Listed below are the lattice parameter a, elastic constant C13 and elastic constant C12 of 8 crystals of space group P6_3/mmc that contain carbon, as obtained from calculations at the PET-OMat-S level with UPET. The mean atomic mass requires no calculation of the kind reported here, since it is fixed by the chemical formula.

| crystal | a (Å) | mean atomic mass (u) | C13 (GPa) | C12 (GPa) |
|---|---|---|---|---|
| Zr2VC | 3.2408 | 61.35 | 78 | 97 |
| Zr2NbC | 3.2303 | 71.84 | 76 | 163 |
| Zr2TaC | 3.2201 | 93.85 | 81 | 131 |
| Ta3C2 | 3.1493 | 113.37 | 187 | 117 |
| TiNb2C | 3.1056 | 61.42 | 85 | 232 |
| TaW2C2 | 3.0911 | 114.53 | 235 | 153 |
| Ti2TaCrC2 | 3.0816 | 58.78 | 146 | 155 |
| V3AlC2 | 2.9415 | 33.97 | 113 | 74 |

On the whole, a larger lattice parameter a is accompanied by a lower elastic constant C13. Ta3C2 and V3AlC2 go against this tendency. Ta3C2 has the larger lattice parameter a of the two (3.1493 Å against 2.9415 Å). Yet its elastic constant C13 is higher: 187 GPa against 113 GPa.